This update covers 6 crystals of space group Cm that contain phosphorus, with the lattice parameter b and minimum direct gap of each calculated with rSCAN in VASP 6.6.1.

| crystal | b (Å) | minimum direct gap (eV) |
|---|---|---|
| AlGaIn3As3P2 | 4.1267 | 0.9 |
| Al4As3P | 3.9775 | 2.1 |
| In4As3P | 4.2831 | 0.3 |
| Ga4As3P | 3.9728 | 1.2 |
| In4AsP3 | 4.2007 | 0.8 |
| In2AsP | 4.2466 | 0.5 |

Of the crystals in the table, Al4As3P has the largest minimum direct gap, at 2.1 eV, and In4As3P the smallest, at 0.3 eV. Where the minimum direct gap is larger, the lattice parameter b is usually smaller. Compare Al4As3P with Ga4As3P. The minimum direct gap is larger for Al4As3P (2.1 eV against 1.2 eV), but the lattice parameter b of Al4As3P is larger (3.9775 Å against 3.9728 Å).